### Mean nearest-neighbour distance, Young's modulus and formation energy for crystals of space group P31m

The table lists the mean nearest-neighbour distance, Young's modulus and formation energy of 14 crystals of space group P31m, calculated with PET-OMAD-S in UPET 0.3.1. Unlike the other columns, the mean atomic mass follows directly from the formula. Whether each crystal can actually be made is not settled by these calculations. Some are known only on paper.

| crystal | mean nearest-neighbour distance (Å) | mean atomic mass (u) | Young's modulus (GPa) | formation energy (eV/atom) |
|---|---|---|---|---|
| Hf3W3C5N | 2.216 | 96.75 | 376.36 | -0.41 |
| ZrHf3Ti2C3N3 | 2.193 | 66.71 | 340.71 | -1.28 |
| Zn6Te5S | 2.500 | 88.53 | 62.48 | -0.45 |
| Cd6SeS5 | 2.531 | 76.14 | 44.35 | -0.62 |
| Sr3Zn6SbAs5 | 2.642 | 76.77 | 78.17 | -0.62 |
| In6Sb3As2P | 2.650 | 102.92 | 53.09 | -0.10 |
| Cd3Hg3Te2SeS3 | 2.588 | 114.11 | 36.86 | -0.30 |
| Al6As5N | 2.225 | 45.88 | 106.03 | -0.52 |
| Al6AsP2N3 | 2.035 | 28.40 | 121.39 | -0.64 |
| AlGa2Ag3S6 | 2.403 | 56.87 | 71.56 | -0.52 |
| Al3Ga3As5N | 2.223 | 56.56 | 106.13 | -0.43 |
| Ti3Ta3Si2B | 2.499 | 83.71 | 264.30 | -0.65 |
| SiGe6Sn5 | 2.539 | 88.12 | 67.34 | 0.04 |
| TaNbCN | 2.230 | 74.97 | 409.33 | -0.85 |

A larger mean nearest-neighbour distance mostly goes with a lower Young's modulus in this table. TaNbCN runs against this: its mean nearest-neighbour distance is larger than that of Al6AsP2N3 (2.230 Å against 2.035 Å), yet its Young's modulus is higher (409.33 GPa against 121.39 GPa). Hf3W3C5N (2.216 Å) and Al3Ga3As5N (2.223 Å) match in mean nearest-neighbour distance. Their Young's modulus differs: 376.36 GPa for Hf3W3C5N, 106.13 GPa for Al3Ga3As5N.